**Calculated maximum shift of a host atom and density of states near the Fermi level of carbon interstitials**

Using the unnamed code and r2SCAN, we obtained the maximum shift of a host atom and density of states near the Fermi level of 9 carbon interstitials, listed in the table that follows.

| crystal | crystal structure | defect | max. shift of a host atom (Å) | DOS within 0.4 eV of the Fermi level (states/eV per atom) |
|---|---|---|---|---|
| Al | fcc | C interstitial, cell of 37 atoms | 0.07 | 0.381 |
| Zr3C2 | R-3c | C interstitial, cell of 31 atoms | 0.14 | 0.476 |
| Li | fcc | C interstitial, cell of 37 atoms | 0.15 | 0.427 |
| BaAl2 | cubic Laves | C interstitial, cell of 25 atoms | 0.29 | 0.403 |
| V15Ru | Pm-3m | C interstitial, cell of 33 atoms | 0.44 | 1.232 |
| Si2GeSnC2 | I-4m2 | C interstitial, cell of 55 atoms | 0.69 | 0.103 |
| HfN | rock salt | C interstitial, cell of 33 atoms | 1.39 | 0.261 |
| Mg2BiO4 | spinel | C interstitial, cell of 29 atoms | 1.73 | 0.000 |
| Ta5NbN6 | Pm | C interstitial, cell of 25 atoms | 2.24 | 0.147 |

Of all the entries, the C interstitial in Ta5NbN6 reaches the largest maximum shift of a host atom (2.24 Å), while the C interstitial in Al has the smallest maximum shift of a host atom (0.07 Å). Broadly, where the maximum shift of a host atom is larger, the density of states near the Fermi level is lower. The trend does not hold for the C interstitial in V15Ru and the C interstitial in Al. Although the maximum shift of a host atom of the C interstitial in V15Ru is larger (0.44 Å versus 0.07 Å), its density of states near the Fermi level (1.232 states/eV per atom) is higher than that of the C interstitial in Al (0.381 states/eV per atom).